### Films with (0001) faces, with ionisation energy and band gap

Calculated ionisation energy and band gap are tabulated for 12 films with (0001) faces. Calculations were done with HSE06@PBE in GPAW. A separate PBE relaxation preceded these calculations.

```
crystal	crystal structure	film	ionisation energy (eV)	band gap (eV)
SrMgCdP2(0001)	–	15 Å, Mg at the surface	4.24	1.82
AlGaO3(0001)	–	9 Å, Ga at the surface	7.88	5.23
GaInO3(0001)	R-3	19.1 Å	7.43	3.04
Si(0001)	P6_3/mmc	6.4 Å, H-capped	5.12	1.85
SnO2(0001)	P3_221	6.4 Å	9.33	2.86
SrCdPbP2(0001)	–	15 Å, Pb at the surface	3.79	0.83
Ga3InO6(0001)	–	9 Å, In at the surface	6.65	3.26
Mg3Zn2O5(0001)	–	11 Å, Zn at the surface	7.20	3.63
Ge15As2N18(0001)	–	8 Å, As at the surface	6.36	2.02
In2Rh4S9(0001)	–	8 Å, In at the surface	6.06	2.01
Ge15P2N18(0001)	–	8 Å, P at the surface	6.59	2.09
LiTaO3(0001)	R-3	19.3 Å	7.95	6.29
```

A larger band gap mostly goes with a higher ionisation energy here. The trend is not followed by Mg3Zn2O5(0001) and SnO2(0001). The band gap of Mg3Zn2O5(0001) is larger (3.63 eV, against 2.86 eV for SnO2(0001)), while the ionisation energy of Mg3Zn2O5(0001), at 7.20 eV, is lower than the 9.33 eV of SnO2(0001). Averaged over the 6 crystals that contain oxygen, the band gap is 4.05 eV. Over the remaining crystals it is 1.77 eV. The largest band gap is found for LiTaO3(0001) (6.29 eV), the smallest for SrCdPbP2(0001) (0.83 eV).